This entry holds the layer spacing, electron affinity and mean nearest-neighbour distance of 6 sheets that contain magnesium, as calculated with PBE+D3(BJ) in the unnamed plane-wave code.

| crystal | form | layer spacing (Å) | electron affinity (eV) | mean nearest-neighbour distance (Å) |
|---|---|---|---|---|
| MgSbSe3 | 2 layers | 6.768 | 4.9 | 2.5607 |
| MgCdI4 | 2 layers | 6.857 | 3.9 | 2.9379 |
| MgCdCl4 | 3 layers | 5.871 | 3.8 | 2.5428 |
| MgSn2O3 | 2 layers | 4.770 | 3.6 | 2.1124 |
| MgAu2SiS4 | 2 layers | 6.956 | 3.6 | 2.2343 |
| MgCl2 | parallel, Cl over Mg | 5.884 | 2.3 | 2.5061 |

Crystals with a larger electron affinity tend to have a larger mean nearest-neighbour distance as well, though not in every case. MgSn2O3 and MgCl2 go against this tendency. MgSn2O3 has the larger electron affinity (3.6 eV against 2.3 eV), yet its mean nearest-neighbour distance is smaller (2.1124 Å against 2.5061 Å).